The table below gives the gap between filled and empty levels and maximum atomic spin moment of 8 hydrogen interstitials, calculated with WC in SIESTA. The crystal structures were relaxed beforehand with a different method, PBEsol.

| crystal | crystal structure | defect | gap between filled and empty levels (eV) | max. spin moment of an atom (μB) |
|---|---|---|---|---|
| ZnSe | I-4m2 | H interstitial, +1.2% biaxial strain in the (001) plane, cell of 33 atoms | 0.00 | 0.316 |
| Fe2Se3O9 | P6_3/m | H interstitial, cell of 29 atoms | 0.00 | 3.880 |
| GaAlN2 | P3m1 | H interstitial, cell of 37 atoms | 0.00 | 0.213 |
| GeNi2O4 | spinel | H interstitial, cell of 29 atoms | 0.00 | 1.514 |
| LiMnO2 | Fddd | H interstitial, cell of 33 atoms | 0.17 | 4.222 |
| K2MnF4 | I4/mmm | H interstitial, cell of 29 atoms | 0.34 | 4.516 |
| Y2O3 | Ia-3 | H interstitial, cell of 41 atoms | 0.37 | 0.190 |
| K2PtF6 | P-3m1 | H interstitial, cell of 28 atoms | 0.94 | 0.645 |

The gap between filled and empty levels and the maximum atomic spin moment of these crystals do not follow each other in any clear way.